The table below lists the mean nearest-neighbour distance, c-axis thermal expansion coefficient at 300 K and elastic constant C33 of 6 crystals of space group P3m1. All values were calculated with PET-OMAD-S in UPET.

```
crystal   mean nearest-neighbour distance (Å)  c-axis thermal expansion coefficient at 300 K (×10⁻⁶/K)  C33 (GPa)
GaB2P3                                 2.0186                                                      1.2      264.4
Si7Ge                                  2.3574                                                     -4.4      184.4
Si2Ge                                  2.3736                                                      3.4      160.1
Ga3SbP2                                2.3947                                                      1.5      137.6
AlIn2As3                               2.5429                                                      2.9      108.1
In3AsP2                                2.5597                                                      4.4      112.7
```

Of all crystals in the table, In3AsP2 has the largest mean nearest-neighbour distance, at 2.5597 Å. The smallest mean nearest-neighbour distance belongs to GaB2P3, at 2.0186 Å. The elastic constant C33 and the mean nearest-neighbour distance broadly run in opposite directions. One exception is In3AsP2. Its elastic constant C33 of 112.7 GPa exceeds the 108.1 GPa of AlIn2As3, but its mean nearest-neighbour distance (2.5597 Å) is larger than that of AlIn2As3 (2.5429 Å).